### Crystals that contain nickel: maximum atomic spin moments

In this section we turn to 10 crystals that contain nickel, whose maximum atomic spin moments were calculated with LDA using CP2K and are set out in the table below. The geometries on which these values rest were obtained earlier by relaxation with PBEsol. Unlike the other columns, the mean atomic mass requires no calculation of this kind, since it is fixed by the formula alone.

```json
[
  {"crystal": "Mn2ZnNi4Ge", "structure": "C2/m", "mean atomic mass (u)": 60.3, "max. spin moment of an atom (μB)": 3.4},
  {"crystal": "FeNi", "structure": "C2/m", "mean atomic mass (u)": 57.3, "max. spin moment of an atom (μB)": 2.7},
  {"crystal": "Fe4Ni", "structure": "I4/m", "mean atomic mass (u)": 56.4, "max. spin moment of an atom (μB)": 2.6},
  {"crystal": "Fe3Ni", "structure": "C2/m", "mean atomic mass (u)": 56.6, "max. spin moment of an atom (μB)": 2.5},
  {"crystal": "Ni2SiO4", "structure": "spinel", "mean atomic mass (u)": 29.9, "max. spin moment of an atom (μB)": 1.5},
  {"crystal": "Ni3SeO6", "structure": "R3", "mean atomic mass (u)": 35.1, "max. spin moment of an atom (μB)": 1.5},
  {"crystal": "TiNi2O4", "structure": "spinel", "mean atomic mass (u)": 32.7, "max. spin moment of an atom (μB)": 1.5},
  {"crystal": "NiO", "structure": "R-3m", "mean atomic mass (u)": 37.3, "max. spin moment of an atom (μB)": 1.2},
  {"crystal": "LaNi3B4O12", "structure": "R32", "mean atomic mass (u)": 27.5, "max. spin moment of an atom (μB)": 0.8},
  {"crystal": "V6NiGe", "structure": "Pm-3", "mean atomic mass (u)": 54.6, "max. spin moment of an atom (μB)": 0.0}
]
```

The mean atomic mass broadly follows the maximum atomic spin moment, so that crystals whose maximum atomic spin moment is larger tend to have a mean atomic mass that is higher too. A departure from this tendency is seen for Ni2SiO4 and V6NiGe. Of the two, Ni2SiO4 has the larger maximum atomic spin moment, 1.5 μB compared with 0.0 μB, whereas its mean atomic mass, 29.9 u, is lower than the 54.6 u of V6NiGe. Grouping the crystals shows a mean maximum atomic spin moment of 2.6 μB for the 3 that contain iron, set against 1.4 μB for all the others. The largest maximum atomic spin moment in the table belongs to Mn2ZnNi4Ge and the smallest to V6NiGe, the two values being 3.4 μB and 0.0 μB.